Table of volume per atom and density, crystals of three elements

The table holds calculated volume per atom and density of 15 crystals of three elements. Method: RPBE. Program: SIESTA. RPBE usually gives volumes slightly larger than measured. Densities are therefore slightly too low.

```json
[
  {"crystal": "In2SbAs", "structure": "P-4m2", "volume per atom (Å³)": 34.69, "density (g/cm³)": 5.1},
  {"crystal": "SiGe2Pb", "structure": "Cm", "volume per atom (Å³)": 28.52, "density (g/cm³)": 5.5},
  {"crystal": "Na3Li3Sb2", "structure": "P3m1", "volume per atom (Å³)": 26.20, "density (g/cm³)": 2.6},
  {"crystal": "HfSiO4", "structure": "F-43m", "volume per atom (Å³)": 23.76, "density (g/cm³)": 3.2},
  {"crystal": "Al3As2P", "structure": "Cmc2_1", "volume per atom (Å³)": 23.19, "density (g/cm³)": 3.1},
  {"crystal": "Al4AsP3", "structure": "Cm", "volume per atom (Å³)": 22.06, "density (g/cm³)": 2.6},
  {"crystal": "CuAg2Bi", "structure": "P3m1", "volume per atom (Å³)": 21.49, "density (g/cm³)": 9.4},
  {"crystal": "SnSiO4", "structure": "C222_1", "volume per atom (Å³)": 17.06, "density (g/cm³)": 3.4},
  {"crystal": "Os2BSb", "structure": "P2_1", "volume per atom (Å³)": 16.90, "density (g/cm³)": 12.6},
  {"crystal": "HfNiSi", "structure": "half-Heusler", "volume per atom (Å³)": 16.50, "density (g/cm³)": 8.9},
  {"crystal": "SrZrO3", "structure": "I4/mcm", "volume per atom (Å³)": 14.51, "density (g/cm³)": 5.2},
  {"crystal": "NaYO2", "structure": "I4_1/amd", "volume per atom (Å³)": 14.37, "density (g/cm³)": 4.2},
  {"crystal": "TiCoSi", "structure": "P-62m", "volume per atom (Å³)": 13.31, "density (g/cm³)": 5.6},
  {"crystal": "SiCO4", "structure": "Cc", "volume per atom (Å³)": 10.75, "density (g/cm³)": 2.7},
  {"crystal": "Si3GeO8", "structure": "Cmmm", "volume per atom (Å³)": 8.67, "density (g/cm³)": 4.5}
]
```

The density varies without clear relation to the volume per atom. Rule used: density equals mean atomic mass divided by volume per atom. Units are u and Å³. The factor 1.6605 gives g/cm³. In2SbAs has the largest volume per atom in the table, 34.69 Å³. The smallest volume per atom belongs to Si3GeO8, with 8.67 Å³.